The table below gives the minimum direct gap, mean nearest-neighbour distance and density of 9 crystals of three elements, all calculated with PBE in VASP.

```
crystal   structure  minimum direct gap (eV)  mean nearest-neighbour distance (Å)  density (g/cm³)
Ga4N3F3          C2                    1.135                                 1.97             5.58
CsKTe3       Cmc2_1                    0.521                                 3.21             4.23
SiGeO4         Pmma                    3.819                                 1.65             2.38
Mg7CdO8        P2/m                    2.966                                 2.13             4.20
TaGaO4       Cmc2_1                    2.453                                 1.91             6.71
MgZrO3       I4/mcm                    2.002                                 2.12             4.28
Ca2Zn5O7        R3m                    1.071                                 2.02             4.44
Pb3Te2S      I4/mmm                    0.397                                 3.09             7.67
Li6MgCl8      Fm-3m                    6.020                                 2.55             2.10
```

A larger minimum direct gap generally goes with a lower density in this table, with some exceptions. The tendency does not hold for TaGaO4 and CsKTe3. With a minimum direct gap of 2.453 eV, TaGaO4 exceeds CsKTe3 (0.521 eV), while its density of 6.71 g/cm³ is higher than the 4.23 g/cm³ of CsKTe3. The minimum direct gap is largest for Li6MgCl8 and smallest for Pb3Te2S, the two values being 6.020 eV and 0.397 eV. The 3 crystals that contain magnesium have a mean minimum direct gap of 3.663 eV, against 1.566 eV for the others.

With PBE, volumes tend to come out slightly large and densities correspondingly slightly low.